Net spin moment per atom and lattice parameter a for crystals of space group Pm-3m that contain carbon

This table holds calculated net spin moment per atom and lattice parameter a for 11 crystals of space group Pm-3m that contain carbon. The method is PBE, and the program is VASP. The column of mean atomic mass follows directly from each formula.

```
crystal  mean atomic mass (u)  net moment per atom (μB)  a (Å)
Gd3TiC                 106.33                       5.1  5.007
Gd3SnC                 120.49                       4.3  4.948
Gd3SbC                 121.10                       4.3  4.930
Co4C                    49.55                       1.2  3.728
Mn3InC                  58.33                       1.2  3.943
IrCo3C                  76.21                       0.9  3.780
Mn3GaC                  49.31                       0.8  3.809
Mn3GeC                  49.89                       0.6  3.790
Co3SnC                  61.50                       0.4  3.843
MgCo3C                  42.62                       0.2  3.771
V3PbC                   74.41                       0.0  4.106
```

A larger lattice parameter a tends to go with a higher mean atomic mass. Against this tendency, the lattice parameter a of Mn3InC exceeds that of IrCo3C (3.943 Å against 3.780 Å), while its mean atomic mass is lower: 58.33 u against 76.21 u.